The mean nearest-neighbour distance and band gap of crystals of space group P-3m1

Here are the mean nearest-neighbour distance and band gap I calculated for 9 crystals of space group P-3m1, using r2SCAN+D3(BJ) as implemented in the unnamed plane-wave code.

```
crystal    mean nearest-neighbour distance (Å)  band gap (eV)
Mg2SnS3                                  2.658            1.2
Hf2SeS3                                  2.562            1.1
ZrHf2S6                                  2.548            1.2
MoSeS                                    2.463            0.6
WMoS4                                    2.402            1.0
Sc2InN3                                  2.252            1.4
LaAl2BiO6                                1.956            2.6
HfW2O8                                   1.791            4.3
ZrMo2O8                                  1.781            3.6
```

The band gap ranges from 0.6 eV for MoSeS up to 4.3 eV for HfW2O8. The band gap and the mean nearest-neighbour distance broadly run against each other here, so that a larger band gap usually comes with a smaller mean nearest-neighbour distance. An example that does not follow the pattern is Mg2SnS3, whose band gap of 1.2 eV exceeds the 0.6 eV of MoSeS, while the mean nearest-neighbour distance of Mg2SnS3 (2.658 Å) is larger than that of MoSeS (2.463 Å). The 3 crystals that contain oxygen have a mean band gap of 3.5 eV, while the others average 1.1 eV.